## Crystals that contain cadmium and their mean nearest-neighbour distance, bulk modulus and shear modulus

The table lists the mean nearest-neighbour distance, bulk modulus and shear modulus of 10 crystals that contain cadmium. All values were calculated with MACE-MPA-0 in MACE.

```
crystal       structure  mean nearest-neighbour distance (Å)  bulk modulus (GPa)  shear modulus (GPa)
Zn2CdHg2Te5        Imm2                                2.754               37.44                15.43
CdSnP2              R3m                                2.525               53.06                14.47
Mg4ZnCdO6            P1                                2.002              106.51                37.64
MgZnCdSnO4         Pmmm                                2.319              118.69                34.64
Cd2Pb2Te2SeS         P1                                2.824               25.72                10.91
Mg2Cd2SiGeO8       Imm2                                1.868              156.56                67.38
CdCu3O4            P3m1                                1.995              107.60                14.05
AlCd2AgTe4           P1                                2.724               34.23                10.99
MgCdGe2As4          I-4                                2.524               54.77                19.66
Zn4CdO5              Cm                                2.022              117.07                34.51
```

Mg2Cd2SiGeO8 has the highest bulk modulus, with 156.56 GPa. Cd2Pb2Te2SeS has the lowest, with 25.72 GPa. Crystals with a higher bulk modulus mostly have a smaller mean nearest-neighbour distance. Compare MgZnCdSnO4 with Mg4ZnCdO6. MgZnCdSnO4 has a bulk modulus of 118.69 GPa, Mg4ZnCdO6 one of 106.51 GPa. Still, MgZnCdSnO4 has a larger mean nearest-neighbour distance, with 2.319 Å against 2.002 Å.